**Calculated maximum shift of a host atom and outward shift of the neighbours, point defects in crystals that contain lead**

9 point defects in crystals that contain lead, each with its maximum shift of a host atom and outward shift of the neighbours. The numbers come from my PET-OMAD-S calculations in UPET.

| crystal | crystal structure | defect | max. shift of a host atom (Å) | mean outward shift of neighbours (Å) |
|---|---|---|---|---|
| PbS | rock salt | Pb vacancy, cell of 31 atoms | 0.07 | 0.051 |
| SnPbSeS | R3m | Pb-on-S antisite, cell of 28 atoms | 0.14 | 0.116 |
| SiGe2Pb | R3m | Pb-on-Si antisite, cell of 28 atoms | 0.29 | 0.259 |
| HfTiPb2O6 | P4mm | Pb vacancy, cell of 29 atoms | 0.68 | 0.242 |
| ZnPd6Pb | P4/mmm | Zn-on-Pd antisite (site 2 of 2), cell of 32 atoms | 0.09 | -0.019 |
| SiGe2Pb3 | P3m1 | Ge-on-Pb antisite (next to 1 Ge and 3 Si), cell of 24 atoms | 0.22 | -0.193 |
| Sn3Pb3SeS5 | Cm | S-on-Pb antisite (next to 6 S), cell of 36 atoms | 0.60 | 0.174 |
| Pb4TeSeS2 | P2/m | Te-on-S antisite (site 1 of 2), cell of 32 atoms | 0.16 | 0.144 |
| Li3Pb | Fm-3m | Li-on-Pb antisite, cell of 32 atoms | 0.14 | 0.113 |

The maximum shift of a host atom and the outward shift of the neighbours tend to rise together in this table. Compare the Ge-on-Pb antisite in SiGe2Pb3 and the Pb-on-S antisite in SnPbSeS. The maximum shift of a host atom of the Ge-on-Pb antisite in SiGe2Pb3 is larger (0.22 Å against 0.14 Å), but its outward shift of the neighbours, -0.193 Å, is smaller than that of the Pb-on-S antisite in SnPbSeS, 0.116 Å.